## Calculated outward shift of the neighbours and defect formation energy for yttrium vacancies

This table holds calculated outward shift of the neighbours and defect formation energy for 13 yttrium vacancies. The method was PET-OMat-S, run in UPET 0.3.1.

| crystal | crystal structure | defect | mean outward shift of neighbours (Å) | defect formation energy (eV) |
|---|---|---|---|---|
| Y6AlInN8 | C2/m | Y vacancy (site 3 of 3), cell of 31 atoms | 0.2 | 7.89 |
| Y2Sc3N5 | R-3m | Y vacancy, cell of 29 atoms | 0.2 | 8.08 |
| Y3AlGaN5 | Cm | Y vacancy (site 1 of 3), cell of 29 atoms | 0.2 | 7.37 |
| YClO | P4/nmm | Y vacancy, cell of 23 atoms | 0.2 | 13.06 |
| EuY2Se4 | I-42d | Y vacancy, cell of 27 atoms | 0.1 | 4.48 |
| YHSe | P-6m2 | Y vacancy, cell of 23 atoms | 0.1 | 8.18 |
| YScInN3 | P3m1 | Y vacancy, cell of 23 atoms | 0.1 | 7.94 |
| YNiBi | I-4m2 | Y vacancy, +2% biaxial strain in the (001) plane, cell of 23 atoms | 0.0 | 3.39 |
| Y2Mg | R32 | Y vacancy (next to 6 Mg and 6 Y), cell of 23 atoms | 0.0 | 1.19 |
| YNbBe2Si2 | P-3m1 | Y vacancy, cell of 23 atoms | 0.0 | 4.45 |
| YB4 | P4/mbm | Y vacancy, cell of 39 atoms | 0.0 | 4.09 |
| YCu3Te3 | R-3 | Y vacancy, cell of 27 atoms | 0.0 | 3.22 |
| Y2MgTe4 | P-6m2 | Y vacancy, cell of 27 atoms | 0.0 | 4.45 |

The highest defect formation energy belongs to the Y vacancy in YClO, with 13.06 eV. The lowest defect formation energy belongs to the Y vacancy in Y2Mg, with 1.19 eV. Compare the outward shift of the neighbours with the defect formation energy. In most cases the crystal whose outward shift of the neighbours is larger also has the higher defect formation energy. The Y vacancy in Y3AlGaN5 and the Y vacancy in YHSe break the pattern. With 0.2 Å against 0.1 Å, the Y vacancy in Y3AlGaN5 has the larger outward shift of the neighbours. Its defect formation energy of 7.37 eV is lower than the 8.18 eV of the Y vacancy in YHSe.

The defects are neutral. Their energies are for atoms exchanged with the pure elements.